For 18 crystals of space group P3m1 we calculated the formation energy and Debye temperature with PET-OMAD-S in UPET, and the table collects those values.

```
crystal,formation energy (eV/atom),elastic Debye temperature (K)
Al2Ga3InN6,-0.752,598.75
Mg2Hg2SeS3,-0.780,190.70
HfSiGeC,-0.094,331.90
InBSbN,0.096,331.13
Al3Ga2BSb6,0.059,267.33
MgCdS2,-1.028,250.89
Al2GaIn3Sb6,-0.081,218.34
HfWCN,-0.733,510.29
HgPd5,-0.004,215.83
GaB2SbAs2,0.153,400.48
TaVWC3,-0.334,541.00
TaNb2WC2,-0.463,377.17
Ge2SnPb,0.161,181.50
Ga2BP3,-0.205,490.41
GaIn2As3,-0.211,249.28
AgAuI2,-0.139,95.82
Ge11Pb,0.080,266.83
ZnBeHgTe3,-0.239,182.05
```

Debye temperature and formation energy don't seem to be connected in any clear way for these crystals. The 4 crystals that contain antimony have a mean formation energy of 0.057 eV/atom, and the rest have one of -0.339 eV/atom.